### Computed maximum atomic spin moment and maximum gap near the Fermi level of selected point defects in crystals that contain zinc

This table collects calculated maximum atomic spin moment and maximum gap near the Fermi level for 10 point defects in crystals that contain zinc. All values come from LDA calculations carried out in SIESTA.

| crystal | crystal structure | defect | max. spin moment of an atom (μB) | max. gap near the Fermi level (eV) |
|---|---|---|---|---|
| MgZnSi2O6 | R3 | Sb-doped, cell of 40 atoms | 0.25 | 2.651 |
| MgZnF4 | Cmmm | Zn vacancy, −2% biaxial strain in the (001) plane, cell of 23 atoms | 0.31 | 5.727 |
| ZnO | wurtzite | 5.56% N | 0.36 | 0.852 |
| Mg3ZnCd2Se6 | Cm | 5.56% P | 0.40 | 1.379 |
| MgZn2CdS4 | Amm2 | Bi-doped, cell of 32 atoms | 0.45 | 1.436 |
| Mg7ZnO8 | Cmmm | 7.14% Au | 0.47 | 1.364 |
| ZnS | P6_3mc | 6.25% Sb | 0.49 | 1.253 |
| MgZnSe2 | P3m1 | 5.56% Sb | 0.49 | 0.789 |
| ZnIn4CdO8 | F-43m | 6.25% N | 0.51 | 0.441 |
| Mg3Zn4O7 | Cm | 7.14% N | 0.57 | 1.343 |

On the whole, the maximum gap near the Fermi level is smaller where the maximum atomic spin moment is larger. Compared with ZnO with 5.56% N, Mg7ZnO8 with 7.14% Au has the larger maximum atomic spin moment (0.47 μB against 0.36 μB) and yet the larger maximum gap near the Fermi level (1.364 eV against 0.852 eV). The maximum gap near the Fermi level is largest for the Zn vacancy in MgZnF4 and smallest for ZnIn4CdO8 with 6.25% N, the two values being 5.727 eV and 0.441 eV.